Results for films with (010) faces that contain sulfur: electron affinity, mean nearest-neighbour distance and band gap

The following 12 films with (010) faces that contain sulfur are shown with electron affinity, mean nearest-neighbour distance and band gap. The calculations used r2SCAN and were run in the unnamed plane-wave code.

| crystal | crystal structure | film | electron affinity (eV) | mean nearest-neighbour distance (Å) | band gap (eV) |
|---|---|---|---|---|---|
| Cu2GeS3(010) | Imm2 | 5.5 Å | 4.8 | 2.2004 | 0.2 |
| Ag2GeTeS2(010) | Imm2 | 17.8 Å | 4.7 | 2.3756 | 0.5 |
| TiS2(010) | Pca2_1 | 11.8 Å | 5.5 | 2.3195 | 0.5 |
| Pb3Se2S(010) | Immm | 9.1 Å | 3.5 | 2.9522 | 1.1 |
| Sc2TeS2(010) | Immm | 12.6 Å | 4.2 | 2.5863 | 1.4 |
| Ga2In2Te5S(010) | Cm | 4.2 Å | 4.2 | 2.5627 | 1.6 |
| Ag2S3(010) | Fdd2 | 12.3 Å | 3.9 | 2.2294 | 1.7 |
| Cd2HgSeS2(010) | Cm | 6.2 Å | 4.2 | 2.5138 | 1.7 |
| SrSnS2(010) | P2_1/c | 17.5 Å | 2.2 | 2.6865 | 1.9 |
| K4HfCS6(010) | Imm2 | 5.7 Å | 2.0 | 2.3806 | 2.2 |
| MgHgS2(010) | Cm | 4.1 Å | 3.8 | 2.3988 | 2.5 |
| KCSN(010) | Pbcm | 16.4 Å | 1.6 | 1.7197 | 4.6 |

A larger electron affinity goes with a smaller band gap in most cases here. This does not hold for Cd2HgSeS2(010) and Pb3Se2S(010). Cd2HgSeS2(010) has the larger electron affinity of the two, 4.2 eV against 3.5 eV. Its band gap of 1.7 eV is larger than the 1.1 eV of Pb3Se2S(010). MgHgS2(010) and SrSnS2(010) likewise do not follow the tendency. With 3.8 eV, the electron affinity of MgHgS2(010) is larger than the 2.2 eV of SrSnS2(010). Its band gap of 2.5 eV is nonetheless larger than 1.9 eV. The band gap is largest for KCSN(010) (4.6 eV) and smallest for Cu2GeS3(010) (0.2 eV).